Using VASP and LDA, we obtained the minimum direct gaps of 13 crystals that contain germanium, listed in the table that follows. We used structures that had previously been relaxed with r2SCAN+rVV10. Unlike the calculated values, the mean atomic mass comes from the formula rather than from the calculations.

```
crystal    structure  minimum direct gap (eV)  mean atomic mass (u)
Ca2GeSnF8       P4mm                    3.697                    35
Sr2GeSnF8       P4mm                    3.627                    43
Ba2GeSnF8       P4mm                    3.468                    51
GeSnPb2F8       P4mm                    3.392                    63
Ge2SeS        Pmn2_1                    0.993                    64
GeSnSeS           Pm                    0.921                    76
Y2Ge2Te5       P-3m1                    0.908                   107
Sc2Ge2Te5      P-3m1                    0.820                    97
ScGe2SbS5       P3m1                    0.813                    52
CdGePb2O4       I4mm                    0.764                    83
Ge2TeSe       Pmc2_1                    0.676                    88
Ge3Sn5O8        Imm2                    0.605                    59
GeBiSbTe4         Cm                    0.314                   131
```

On the whole, the minimum direct gap falls as the mean atomic mass rises. One departure concerns Y2Ge2Te5 and Ge3Sn5O8. With 107 u, Y2Ge2Te5 has a higher mean atomic mass than Ge3Sn5O8 with 59 u, but its minimum direct gap is larger: 0.908 eV compared with 0.605 eV. The tendency also fails for Ge2SeS compared with ScGe2SbS5. The mean atomic mass of Ge2SeS is higher (64 u against 52 u), and yet its minimum direct gap is larger than that of ScGe2SbS5 (0.993 eV against 0.813 eV). The minimum direct gap ranges from 0.314 eV for GeBiSbTe4 to 3.697 eV for Ca2GeSnF8.